**Crystals of space group P6/mmm: volume per atom and density**

The volume per atom and density of 10 crystals of space group P6/mmm were calculated with PBE. The program was VASP. The results are in the table. The mean atomic mass is not a calculated result. It follows from the formula.

```
crystal      volume per atom (Å³)  mean atomic mass (u)  density (g/cm³)
GaW2                         16.4                145.80             14.8
Cs2TaGa                      51.0                129.12              4.2
TlSe2                        28.7                120.77              7.0
ScIn3Rh                      27.8                 98.47              5.9
Lu2Al3S                      22.5                 77.16              5.7
Y3NbO                        28.7                 75.12              4.3
Ta3Au2AsO13                  16.8                 64.19              6.3
Na6Cd2Mo                     32.0                 50.97              2.6
Al2C                         14.8                 21.99              2.5
C4N                          10.7                 12.41              1.9
```

There is a trend. A higher density tends to go with a higher mean atomic mass. The trend has exceptions. One is Ta3Au2AsO13. Its density is 6.3 g/cm³, above the 4.2 g/cm³ of Cs2TaGa. But its mean atomic mass, 64.19 u, is lower than the 129.12 u of Cs2TaGa. Consider the volumes. Each atom in Cs2TaGa takes up 51.0 Å³, against 16.8 Å³ in Ta3Au2AsO13. That is why Cs2TaGa is the less dense crystal even though its atoms are heavier. Density is mean atomic mass over volume per atom. Of all the crystals, GaW2 has the highest density. It is 14.8 g/cm³. At the other end stands C4N, with 1.9 g/cm³.